We consider 8 crystals that contain silicon. Their minimum direct gaps were calculated at the revPBE level with Quantum ESPRESSO and are listed in the table. The calculations start from structures that had been relaxed with PBEsol. The mean atomic mass is given for reference and follows from the formula, not from the calculations.

```
crystal    structure  mean atomic mass (u)  minimum direct gap (eV)
SiO2          P6_522                    20                    5.995
ZrSi3O8         P3m1                    25                    4.771
Si2GeN4           Cc                    26                    3.638
SiGe5N8         R-3m                    36                    2.324
Si3Ge            R3m                    39                    1.188
Hf2SiGeO8      I-4m2                    49                    5.084
RuSi           P2_13                    65                    0.331
OsSi           P2_13                   109                    0.583
```

Of all entries, SiO2 shows the largest minimum direct gap and RuSi the smallest, at 5.995 eV and 0.331 eV respectively. In general, the minimum direct gap is smaller where the mean atomic mass is higher, with some exceptions.

An example that departs from the trend is Hf2SiGeO8. Its mean atomic mass of 49 u lies above the 26 u of Si2GeN4, yet its minimum direct gap is larger: 5.084 eV against 3.638 eV. The 3 crystals that contain oxygen have a mean minimum direct gap of 5.283 eV, the others one of 1.613 eV.